## Formation energy, elastic constant C13 and Young's modulus of crystals that contain sulfur, computed values

The formation energy, elastic constant C13 and Young's modulus of the 10 crystals that contain sulfur in the following table are calculated values, obtained with MACE-MPA-0 as implemented in MACE.

| crystal | structure | formation energy (eV/atom) | C13 (GPa) | Young's modulus (GPa) |
|---|---|---|---|---|
| GaCuSO | P3m1 | -0.801 | 51.5 | 34 |
| YTlSeS | R3m | -1.452 | 20.3 | 54 |
| CdSnS2 | P4/mmm | -0.431 | 35.2 | 57 |
| CaBe6CdS8 | P-42m | -0.940 | 55.0 | 61 |
| Zn4CdSeS4 | R3m | -0.741 | 36.0 | 68 |
| LuYS3 | R32 | -2.071 | 50.8 | 72 |
| Al2GaInS6 | P-3m1 | -0.699 | 50.3 | 85 |
| MnCoS2 | R-3m | -0.311 | 63.4 | 91 |
| HfWS8 | P422 | -0.522 | -0.6 | 94 |
| Zr2TiS6 | P-3m1 | -1.209 | 26.9 | 129 |

Of all the crystals in the table, MnCoS2 shows the highest formation energy (-0.311 eV/atom) and LuYS3 the lowest (-2.071 eV/atom). Across these entries, the Young's modulus does not follow the formation energy in any recognizable way.